I calculated the ionisation energy, minimum direct gap and mean nearest-neighbour distance of 12 films that contain selenium with PBEsol, using VASP, and put the results in the table below.

```
crystal            crystal structure    film  ionisation energy (eV)  minimum direct gap (eV)  mean nearest-neighbour distance (Å)
Pb3TeSe2(110)                 I4/mmm  12.5 Å                     4.4                     0.72                                2.945
KHgSe(001)                      C2/m  14.5 Å                     3.3                     0.95                                2.926
Pb3TeSeS(100)                   I4mm   4.4 Å                     4.9                     1.37                                2.853
SnSe(110)                  rock salt   8.4 Å                     4.6                     0.67                                2.773
MgCd2HgSe4(010)                   Cm   6.4 Å                     5.7                     1.51                                2.571
Hg4TeSeS2(010)                    Cm   6.5 Å                     5.3                     0.78                                2.550
Cd4HgSe4S(11-20)                 R3m   4.3 Å                     5.7                     1.73                                2.534
Cd5SeS4(100)                    Imm2   6.2 Å                     5.8                     1.69                                2.487
Mg2SeS(11-20)                   R-3m   7.5 Å                     5.2                     1.50                                2.483
ZnCdSeS(11-20)                  P3m1   6.1 Å                     6.0                     2.11                                2.358
Mg2Zn2SeS3(11-20)               P3m1   5.9 Å                     6.0                     2.71                                2.332
Zn4SeS3(11-20)                  P3m1   5.7 Å                     6.1                     2.55                                2.282
```

Zn4SeS3(11-20) has the highest ionisation energy in the table at 6.1 eV, and KHgSe(001) has the lowest ionisation energy at 3.3 eV. Crystals with a larger mean nearest-neighbour distance mostly have a lower ionisation energy, though not in every case. One case that doesn't fit is MgCd2HgSe4(010) compared with Mg2SeS(11-20). The mean nearest-neighbour distance of MgCd2HgSe4(010) is 2.571 Å and that of Mg2SeS(11-20) is 2.483 Å, but the ionisation energy of MgCd2HgSe4(010) (5.7 eV) is higher than the 5.2 eV of Mg2SeS(11-20). The 8 crystals that contain sulfur have a mean ionisation energy of 5.6 eV, the others one of 4.5 eV.